We calculated the density of states near the Fermi level and Fermi velocity of 8 crystals that contain carbon with RPBE, running the calculations in VASP. The table gathers the results. Before these calculations, the crystal structures had been relaxed with a different method, PBE. The mean atomic mass is listed for convenience. It is taken from the formula, not from the calculations.

| crystal | structure | DOS within 0.2 eV of the Fermi level (states/eV per atom) | mean Fermi velocity (×10⁵ m/s) | mean atomic mass (u) |
|---|---|---|---|---|
| ZrC | rock salt | 0.153 | 5.624 | 51.6 |
| GeSn2C | R3m | 0.185 | 4.446 | 80.5 |
| ScVC2 | R-3m | 0.219 | 4.044 | 30.0 |
| ZrHfCN | P4/mmm | 0.237 | 8.490 | 73.9 |
| ZrHfCN | R3m | 0.246 | 8.384 | 73.9 |
| Zr2CN | P4/mmm | 0.254 | 7.919 | 52.1 |
| TaNbC2 | R-3m | 0.341 | 7.349 | 74.5 |
| ZrTiCS | R3m | 0.386 | 2.976 | 45.8 |

Scanning the density of states near the Fermi level column, you will find the largest value for ZrTiCS, at 0.386 states/eV per atom, and the smallest for ZrC, at 0.153 states/eV per atom. Knowing the density of states near the Fermi level of a crystal in this table tells you little about its mean atomic mass.